The table below lists the surface energy and electron affinity of 9 films that contain zinc, all calculated with PBE in VASP.

```json
[
  {"crystal": "ZnSiSb2(11-20)", "crystal structure": "R3m", "film": "8.6 Å", "surface energy (J/m²)": 0.40, "electron affinity (eV)": 4.5},
  {"crystal": "ZnCdHgS3(010)", "crystal structure": "Cm", "film": "8.1 Å", "surface energy (J/m²)": 0.27, "electron affinity (eV)": 4.5},
  {"crystal": "ZnCdSe2(11-20)", "crystal structure": "R3m", "film": "8.4 Å", "surface energy (J/m²)": 0.24, "electron affinity (eV)": 4.2},
  {"crystal": "ZnGeN2(11-20)", "crystal structure": "P3m1", "film": "8.0 Å", "surface energy (J/m²)": 1.03, "electron affinity (eV)": 5.1},
  {"crystal": "MgZnO2(11-20)", "crystal structure": "P3m1", "film": "6.6 Å", "surface energy (J/m²)": 1.10, "electron affinity (eV)": 3.6},
  {"crystal": "ZnCdBrN(11-20)", "crystal structure": "R3m", "film": "3.5 Å", "surface energy (J/m²)": 0.25, "electron affinity (eV)": 4.2},
  {"crystal": "Zn2CdS3(100)", "crystal structure": "I-4m2", "film": "5.9 Å", "surface energy (J/m²)": 0.41, "electron affinity (eV)": 3.9},
  {"crystal": "ZnGeP2(110)", "crystal structure": "I-42d", "film": "3.9 Å", "surface energy (J/m²)": 0.57, "electron affinity (eV)": 4.4},
  {"crystal": "Zn5Se4S(11-20)", "crystal structure": "R3m", "film": "6.0 Å", "surface energy (J/m²)": 0.35, "electron affinity (eV)": 3.8}
]
```

For this set of crystals, the electron affinity neither rises nor falls in any recognisable way with the surface energy. A mean surface energy of 0.29 J/m² is found for the 4 crystals that contain cadmium, against 0.69 J/m² for all the others. Of all the crystals here, MgZnO2(11-20) has the highest surface energy (1.10 J/m²), while ZnCdSe2(11-20) has the lowest (0.24 J/m²).